The table lists shear modulus and mean nearest-neighbour distance for 18 crystals that contain sulfur, calculated with r2SCAN in the unnamed code.

```
crystal       structure  shear modulus (GPa)  mean nearest-neighbour distance (Å)
CdHg3SeS3          Amm2                 14.6                               2.5694
Sn4TeSeS6           R3m                 26.0                               2.6233
Li4CuAg3S4        I-42m                 20.6                               2.4985
CuInS2            P-4m2                 27.2                               2.3570
ZnAg2SnS4        Pmn2_1                 17.7                               2.3952
Pb3Te2S           P-3m1                 27.1                               3.1393
In2Cu2Te3S           C2                 23.1                               2.4692
Be3CdSeS3           R3m                 42.2                               2.1800
CaSn3S4           Pm-3m                 32.6                               2.8933
CdHgS2            P-4m2                 15.8                               2.5503
Cd4SeS3            P3m1                 16.3                               2.5579
TiZnCu2Se2S2       Fmm2                 21.6                               2.3203
MgZn2S3            P3m1                 28.9                               2.3493
HfSO              P2_13                 64.9                               2.2399
Ga2CdS4             I-4                 23.2                               2.3217
CaSn3SeS3        P4/mmm                 31.8                               2.9214
Zn5CdS6            P3m1                 30.4                               2.3473
Sn3PbS4           Pm-3m                 32.1                               2.9271
```

Shear modulus ranges from 14.6 GPa for CdHg3SeS3 to 64.9 GPa for HfSO. Shear modulus and mean nearest-neighbour distance are not clearly related in these data. Shear modulus barely separates CuInS2 from Pb3Te2S (27.2 GPa, 27.1 GPa). Mean nearest-neighbour distance does: 2.3570 Å against 3.1393 Å.